**Minimum direct gap, electron affinity and ionisation energy across films that contain aluminium**

This screening covered 8 films that contain aluminium. Their minimum direct gap, electron affinity and ionisation energy were computed with PBE in CP2K and are collected in the table. The structures were not relaxed with the method used for these calculations. They come from an earlier relaxation with PBEsol.

| crystal | crystal structure | film | minimum direct gap (eV) | electron affinity (eV) | ionisation energy (eV) |
|---|---|---|---|---|---|
| Sc2AlGaN4(110) | P4/mmm | 4.3 Å | 0.5 | 3.2 | 3.661 |
| Al2GaAs2P(100) | Imm2 | 5.9 Å | 0.6 | 5.1 | 5.317 |
| SrAl2InSb(11-20) | P3m1 | 4.5 Å | 0.7 | 3.4 | 3.961 |
| AlGaCu2O4(001) | Pnnm | 5.8 Å | 1.0 | 3.8 | 4.771 |
| Al2Ga3Sb5(11-20) | R3m | 8.7 Å | 1.1 | 4.0 | 4.671 |
| ScAlGaN3(11-20) | P3m1 | 4.8 Å | 1.5 | 3.1 | 4.452 |
| AlGa2AsP2(010) | Imm2 | 7.8 Å | 1.7 | 4.3 | 5.399 |
| AlPO4(100) | I-4 | 10.1 Å | 3.9 | 4.4 | 8.343 |

The largest electron affinity in the table, 5.1 eV, is found for Al2GaAs2P(100). At the other end, ScAlGaN3(11-20) has the smallest electron affinity, 3.1 eV. In this set, a higher ionisation energy generally comes with a larger electron affinity, although the relation is not strict.

The rule does not hold for every pair. Although AlGaCu2O4(001) has the higher ionisation energy (4.771 eV, compared with 4.671 eV for Al2Ga3Sb5(11-20)), its electron affinity of 3.8 eV is smaller than the 4.0 eV of Al2Ga3Sb5(11-20). Averaged over the 3 crystals that contain phosphorus, the electron affinity is 4.6 eV. For the remaining crystals the mean is 3.5 eV.